None of the values in this table are measured. The band gaps of these 15 crystals of space group P-3m1 that contain oxygen come from HSE06 calculations carried out in VASP. Before these calculations, the structures had been relaxed with r2SCAN, which is not the method used for the values here. The mean atomic mass follows from the formula of each crystal and was not calculated.

| crystal | band gap (eV) | mean atomic mass (u) |
|---|---|---|
| BaSr2Zr3O9 | 4.8 | 48.68 |
| Zr2HfO6 | 5.1 | 50.77 |
| Hf2N2O | 2.8 | 80.20 |
| AlInCu2O4 | 2.1 | 41.61 |
| LaScAl2O6 | 5.0 | 33.38 |
| Ca2CdO3 | 3.9 | 40.09 |
| GaInAg2O4 | 1.8 | 58.03 |
| YBiO3 | 3.2 | 69.18 |
| LaSc2AlO6 | 4.5 | 35.18 |
| HfSiO4 | 5.3 | 45.10 |
| BaSr2Hf3O9 | 5.2 | 66.14 |
| ZnCu2O3 | 0.0 | 40.08 |
| BaSr2Ti3O9 | 3.2 | 40.01 |
| SiCO4 | 3.8 | 17.35 |
| Ba3NbSn2O9 | 0.0 | 59.09 |

Here is a clean trend down a group: BaSr2Ti3O9 3.2 eV, BaSr2Zr3O9 4.8 eV, BaSr2Hf3O9 5.2 eV. The band gap rises with each step. For this set of crystals, band gap and mean atomic mass appear to be unrelated.